## Table of mean nearest-neighbour distance, formation energy and density for crystals that contain cadmium

The table lists 10 crystals that contain cadmium with their mean nearest-neighbour distance, formation energy and density. Every value comes from my PBEsol calculations in CP2K 2026.2.

<table>
<tr><th>crystal</th><th>structure</th><th>mean nearest-neighbour distance (Å)</th><th>formation energy (eV/atom)</th><th>density (g/cm³)</th></tr>
<tr><td>CdF2</td><td>fluorite</td><td>2.34</td><td>-2.1458</td><td>6.3</td></tr>
<tr><td>MgCdGeSnO6</td><td>R3</td><td>2.00</td><td>-1.6881</td><td>6.2</td></tr>
<tr><td>CdSO4</td><td>Pmn2_1</td><td>1.62</td><td>-1.4478</td><td>4.7</td></tr>
<tr><td>ZnCdSi2S6</td><td>R3</td><td>2.29</td><td>-0.6163</td><td>3.8</td></tr>
<tr><td>Ba3CdSiGe4</td><td>Cm</td><td>2.86</td><td>-0.4613</td><td>5.6</td></tr>
<tr><td>Zn2CdHgTe4</td><td>R3m</td><td>2.71</td><td>-0.4377</td><td>6.2</td></tr>
<tr><td>LiCdPtSn</td><td>F-43m</td><td>2.85</td><td>-0.4229</td><td>10.1</td></tr>
<tr><td>CdHg2S3</td><td>C222</td><td>2.54</td><td>-0.3620</td><td>6.6</td></tr>
<tr><td>KCdBi</td><td>P4/nmm</td><td>3.24</td><td>-0.2989</td><td>5.9</td></tr>
<tr><td>Ca3La3Cd2</td><td>R-3m</td><td>3.53</td><td>-0.0725</td><td>4.9</td></tr>
</table>

Of all the crystals here, Ca3La3Cd2 has the highest formation energy, -0.0725 eV/atom, and CdF2 the lowest formation energy, -2.1458 eV/atom. As far as I can see, formation energy and mean nearest-neighbour distance tend to rise together here. An exception I noticed is CdHg2S3: its formation energy of -0.3620 eV/atom is above the -0.4613 eV/atom of Ba3CdSiGe4, but its mean nearest-neighbour distance, 2.54 Å, is smaller than the 2.86 Å I get for Ba3CdSiGe4. I see this again for CdSO4 against CdF2. The values of -1.4478 eV/atom and -2.1458 eV/atom make CdSO4 the one with the higher formation energy, whereas its mean nearest-neighbour distance, at 1.62 Å, is smaller than the value for CdF2, 2.34 Å.